Below are 14 crystals that contain carbon with their minimum direct gap and mean nearest-neighbour distance. The values come from PBEsol calculations run in Quantum ESPRESSO. Unlike the other columns, the mean atomic mass needs no calculation. The formula fixes it.

| crystal | minimum direct gap (eV) | mean atomic mass (u) | mean nearest-neighbour distance (Å) |
|---|---|---|---|
| B4C3 (R-3m) | 2.23 | 11 | 1.6125 |
| NaLiC2 (Imm2) | 3.40 | 13 | 1.8203 |
| CO2 (P4_12_12) | 6.71 | 15 | 1.3725 |
| CO2 (Ima2) | 7.17 | 15 | 1.3858 |
| ZrCO4 (I4_1/amd) | 4.46 | 28 | 1.5233 |
| Ge2CO6 (C2) | 3.78 | 28 | 1.5482 |
| TiC (zinc blende) | 0.35 | 30 | 2.0288 |
| CuCSN (P6_3mc) | 2.26 | 30 | 1.4687 |
| Al5Ga5C6N2 (P3m1) | 1.01 | 32 | 1.9464 |
| CdCN2 (I-42d) | 2.86 | 38 | 1.4701 |
| GeC (zinc blende) | 3.42 | 42 | 1.9763 |
| Si3PbC4 (P3m1) | 1.17 | 42 | 1.9120 |
| SnH5CI3N2 (Amm2) | 0.47 | 45 | 1.7002 |
| NbGaC2 (P6_3mc) | 0.57 | 47 | 2.0232 |

- CO2 (Ima2) has the largest minimum direct gap in the table, 7.17 eV. The smallest minimum direct gap belongs to TiC, at 0.35 eV.
- The minimum direct gap mostly runs against the mean nearest-neighbour distance. A larger mean nearest-neighbour distance usually comes with a smaller minimum direct gap.
- Compare GeC with B4C3. With 1.9763 Å against 1.6125 Å, GeC has the larger mean nearest-neighbour distance. Its minimum direct gap, however, is larger, at 3.42 eV against 2.23 eV.
- Ge2CO6 and CuCSN also go against the tendency. Ge2CO6 has the larger mean nearest-neighbour distance (1.5482 Å against 1.4687 Å), yet its minimum direct gap is larger than that of CuCSN: 3.78 eV against 2.26 eV.
- The 4 crystals that contain oxygen have a mean minimum direct gap of 5.53 eV. For the others, the mean is 1.77 eV.